Debye temperature, bulk modulus, mean nearest-neighbour distance and maximum zone-centre phonon frequency without LO shift of crystals that contain gallium

Here are 9 crystals that contain gallium. Their Debye temperature, bulk modulus, mean nearest-neighbour distance and maximum zone-centre phonon frequency without LO shift were calculated with PET-OMat-S+D3(BJ) in UPET 0.3.1.

| crystal | structure | elastic Debye temperature (K) | bulk modulus (GPa) | mean nearest-neighbour distance (Å) | max. phonon at Γ, no LO shift (cm⁻¹) |
|---|---|---|---|---|---|
| Ga7Sb3As4 | R3m | 276.2 | 57.19 | 2.508 | 262 |
| Ga2In4As3P3 | Cm | 283.6 | 62.39 | 2.492 | 332 |
| Ga2CdSiAs4 | I-42m | 297.0 | 64.94 | 2.423 | 386 |
| Ga5CuS8 | P-42m | 352.5 | 50.88 | 2.272 | 390 |
| NbGaC2 | P6_3mc | 413.7 | 155.15 | 2.031 | 787 |
| Al2Ga2BP5 | R3m | 503.3 | 95.11 | 2.234 | 711 |
| Y2ScGaN4 | C2/m | 567.7 | 174.94 | 2.258 | 600 |
| Sc5GaInN7 | Cm | 712.0 | 199.58 | 2.205 | 644 |
| LiGaC | half-Heusler | 767.6 | 118.60 | 2.130 | 550 |

Crystals with a larger mean nearest-neighbour distance mostly have a lower Debye temperature. One exception is Y2ScGaN4. Its mean nearest-neighbour distance is larger than that of NbGaC2 (2.258 Å vs 2.031 Å), but its Debye temperature is higher (567.7 K vs 413.7 K). Averaged over the 3 crystals that contain arsenic, the Debye temperature is 285.6 K, against 552.8 K for the rest.